# Table of point defects in crystals that contain sulfur with distance to the site's neighbours and change in volume per atom

We calculate distance to the site's neighbours and change in volume per atom for 9 point defects in crystals that contain sulfur with PBE+D3(BJ), running GPAW, and list the results below.

```
crystal    crystal structure                                            defect  mean distance to neighbours (Å)  change in volume (%)
Pt2Se3S                   Pm                                            25% In                           2.6795                  4.97
TaS2               CdI2 type                                            25% Sc                           2.5155                  4.09
HfSn2SeS5               P3m1                                            20% Sb                           3.0324                  3.23
TaMoSe2S2              P-6m2                         I-doped, cell of 24 atoms                           2.7286                  0.74
Sn4Se3S5                P3m1                                          8.33% Bi                           2.8292                  0.59
BPS4                    I222                                            25% Ge                           2.2180                  0.58
Ga4TeSe2S               P3m1                        Bi-doped, cell of 32 atoms                           2.7302                 -0.21
SnSeS                  P-3m1  25% Ta, −0.8% biaxial strain in the (0001) plane                           2.5963                 -1.39
PtSn2Se5S                 Cm                                            20% As                           2.6561                 -5.81
```

Pt2Se3S with 25% In has the largest change in volume per atom in the table, at 4.97 %, and PtSn2Se5S with 20% As the smallest, at -5.81 %. The change in volume per atom does not follow the distance to the site's neighbours in any clear way here.

Averaged over the 4 crystals that contain tin, the change in volume per atom is -0.84 %, against 2.03 % for the rest. Pt2Se3S with 25% In matches PtSn2Se5S with 20% As closely in distance to the site's neighbours (2.6795 Å against 2.6561 Å) but not in change in volume per atom, where it has 4.97 % against -5.81 %.